The table below gives the defect formation energy and maximum shift of a host atom of 13 point defects in crystals that contain indium, which I calculated with MACE-MPA-0+D3(BJ) in MACE 0.3.16.

| crystal | crystal structure | defect | defect formation energy (eV) | max. shift of a host atom (Å) |
|---|---|---|---|---|
| Ga2In3N5 | R3m | In vacancy (site 1 of 3), cell of 29 atoms | 5.83 | 0.09 |
| In2SeS | P-3m1 | S-on-In antisite (next to 1 In and 3 S), cell of 32 atoms | 2.23 | 0.59 |
| Ga2In3Sb2As3 | R3m | As-on-In antisite (next to 1 As and 3 Sb), cell of 30 atoms | 0.88 | 0.16 |
| Al2InAs3 | P3m1 | Li interstitial, cell of 25 atoms | -0.49 | 0.13 |
| AlGaInN3 | P3m1 | Ga vacancy, cell of 23 atoms | 3.74 | 0.14 |
| AlGaIn6N8 | P3m1 | N vacancy (site 3 of 4), cell of 31 atoms | 2.13 | 0.22 |
| GaInP2 | Cm | P interstitial, cell of 37 atoms | 1.90 | 1.20 |
| GaIn5P6 | P-4m2 | Ga-on-In antisite (site 1 of 3), cell of 24 atoms | -0.34 | 0.16 |
| GaInO3 | R-3 | Cu interstitial, cell of 41 atoms | 3.03 | 0.26 |
| In5Sb2As3 | R3m | In vacancy (site 1 of 5), cell of 29 atoms | 1.72 | 2.19 |
| GaIn4As5 | R3m | In interstitial, cell of 31 atoms | 2.43 | 0.17 |
| GaInAs2 | P-4m2 | In vacancy (site 1 of 2), cell of 23 atoms | 2.40 | 0.47 |
| GaInN2 | R3m | Ga vacancy, cell of 27 atoms | 6.56 | 0.33 |

The In vacancy in In5Sb2As3 has the largest maximum shift of a host atom in the table, at 2.19 Å, and the In vacancy in Ga2In3N5 the smallest, at 0.09 Å. There is no evident tendency linking defect formation energy and maximum shift of a host atom among these entries. I find a mean maximum shift of a host atom of 0.32 Å for the 10 crystals that contain gallium and of 0.97 Å for the remainder.

The energies below are for neutral defects, taking the pure elements as the source and sink of the exchanged atoms.